**Computed lattice parameter a and band gap for crystals of space group R-3c**

For 9 crystals of space group R-3c, the lattice parameter a and band gap given below were calculated with WC in Quantum ESPRESSO.

```
crystal	a (Å)	band gap (eV)
Al2Se3	6.3975	1.2
Al2S3	6.0309	2.4
NiBiO3	5.4516	0.0
LiBiO3	5.4225	0.6
LaAlO3	5.3666	3.9
ScAlO3	5.1289	4.0
InBO3	4.8460	2.8
Al2O3	4.7857	5.9
ScBO3	4.7583	4.3
```

Crystals with a larger lattice parameter a tend to have a smaller band gap. One departure from this trend concerns Al2Se3 and NiBiO3. Although the lattice parameter a of Al2Se3 is larger (6.3975 Å versus 5.4516 Å), its band gap is larger (1.2 eV versus 0.0 eV). With WC, calculated band gaps are usually smaller than the measured values.